## Calculated effective hole mass and band gap of crystals that contain arsenic

For 6 crystals that contain arsenic, the effective hole mass and band gap were calculated with WC, using GPAW. The results are gathered in the table below. These calculations start from structures that had been relaxed with PBEsol, not with the method used for the values themselves. The mean atomic mass follows from the formula alone, so it is not among the calculated results.

\begin{tabular}{lrrrr}
\hline
crystal & structure & hole mass (mₑ) & mean atomic mass (u) & band gap (eV) \\
\hline
Ga5AsP4 & I-4 & 0.185 & 54.7 & 1.43 \\
Al2Ga3AsP4 & Cm & 0.261 & 46.2 & 1.35 \\
Ga2AsCl & Pmn2\_1 & 0.623 & 62.5 & 0.86 \\
Al2InSb2As & Cm & 0.121 & 81.2 & 0.53 \\
AlIn2As2P & P3m1 & 0.097 & 72.9 & 0.44 \\
AlGaInAs3 & Imm2 & 0.083 & 72.7 & 0.44 \\
\hline
\end{tabular}

If we take the 3 crystals that contain indium, their mean band gap is 0.47 eV. For the remaining crystals it is 1.21 eV. There is a tendency in the table for the band gap to be larger where the effective hole mass is larger. The tendency is not without exceptions. Compare Ga2AsCl with Ga5AsP4: the effective hole mass of Ga2AsCl, 0.623 mₑ, is larger than the 0.185 mₑ of Ga5AsP4, and yet the band gap of Ga2AsCl, 0.86 eV, is smaller than that of Ga5AsP4, 1.43 eV.

Band gaps calculated with WC are usually smaller than measured ones. It should be kept in mind that these calculations say nothing about whether every crystal here can be made. Some are known only as calculated structures.